### Table of volume per atom, maximum zone-centre phonon frequency without LO shift, formation energy and density for crystals of space group Fmm2

The table below covers 13 crystals of space group Fmm2. For each one it gives the volume per atom, maximum zone-centre phonon frequency without LO shift, formation energy and density as I computed them with PBEsol in the unnamed code.

| crystal | volume per atom (Å³) | max. phonon at Γ, no LO shift (cm⁻¹) | formation energy (eV/atom) | density (g/cm³) |
|---|---|---|---|---|
| MgCu2SiSe2S2 | 19.81 | 462 | -0.6295 | 4.21 |
| Si2Se3S | 19.59 | 270 | 0.1268 | 4.59 |
| Cs2PtBr3F3 | 28.40 | 540 | -1.6543 | 4.92 |
| Cs2PtI3F3 | 32.52 | 529 | -1.5321 | 5.10 |
| Cs2PtH3F3 | 18.84 | 2310 | -1.3430 | 5.10 |
| CdAg2GeSe2S2 | 23.92 | 339 | -0.2976 | 5.41 |
| Ti3MoSi2 | 14.78 | 465 | -0.6933 | 5.54 |
| Ag2HgGeSe2S2 | 24.08 | 337 | -0.2025 | 6.13 |
| Cs2Pt3Se2S2 | 27.48 | 348 | -0.7383 | 7.21 |
| Co2Sn3Pb | 18.34 | 212 | -0.0209 | 10.28 |
| TiTa3Si2 | 15.62 | 444 | -0.6545 | 11.46 |
| ZrTa3Si2 | 16.45 | 424 | -0.6425 | 11.61 |
| HfTa3Si2 | 16.30 | 418 | -0.6434 | 13.20 |

As a rough trend, the entries with a higher maximum zone-centre phonon frequency without LO shift have a lower formation energy. I'd point to MgCu2SiSe2S2 and Cs2Pt3Se2S2 as one exception. The maximum zone-centre phonon frequency without LO shift is 462 cm⁻¹ for MgCu2SiSe2S2 and 348 cm⁻¹ for Cs2Pt3Se2S2, while the formation energy is -0.6295 eV/atom for MgCu2SiSe2S2 and -0.7383 eV/atom for Cs2Pt3Se2S2, so the formation energy of MgCu2SiSe2S2 is higher despite its higher maximum zone-centre phonon frequency without LO shift. Going down the group (TiTa3Si2 444 cm⁻¹, ZrTa3Si2 424 cm⁻¹, HfTa3Si2 418 cm⁻¹), the maximum zone-centre phonon frequency without LO shift falls at every step. I get a mean maximum zone-centre phonon frequency without LO shift of 1126 cm⁻¹ for the 3 crystals that contain fluorine and 372 cm⁻¹ for all others. The maximum zone-centre phonon frequency without LO shift ranges from 212 cm⁻¹ for Co2Sn3Pb up to 2310 cm⁻¹ for Cs2PtH3F3.